The table lists the minimum direct gaps of 8 crystals of space group P-3m1, calculated with HSE06@PBE in GPAW. We take the crystal structures from an earlier relaxation with r2SCAN. The mean atomic mass does not come from the calculations. It follows from the formula.

| crystal | minimum direct gap (eV) | mean atomic mass (u) |
|---|---|---|
| CaMg2As2 | 2.4 | 47.7 |
| CaMg2Sb2 | 2.1 | 66.4 |
| MgHfIn2O6 | 3.0 | 52.8 |
| CaMg2Bi2 | 1.1 | 101.3 |
| Al2GaN3 | 5.5 | 27.6 |
| CsMo2BiO8 | 4.9 | 55.1 |
| W2MoO9 | 2.2 | 50.6 |
| KAgF2 | 3.9 | 46.2 |

Al2GaN3 has the largest minimum direct gap in the table, 5.5 eV, and CaMg2Bi2 the smallest, 1.1 eV. Crystals with a higher mean atomic mass mostly have a smaller minimum direct gap. CsMo2BiO8 and CaMg2As2 go against this tendency: CsMo2BiO8 has the higher mean atomic mass (55.1 u against 47.7 u), yet its minimum direct gap is larger (4.9 eV against 2.4 eV). Along CaMg2As2 2.4 eV, CaMg2Sb2 2.1 eV, CaMg2Bi2 1.1 eV, one element descends its group and the minimum direct gap falls step by step. The 3 crystals that contain calcium have a mean minimum direct gap of 1.9 eV, the others one of 3.9 eV.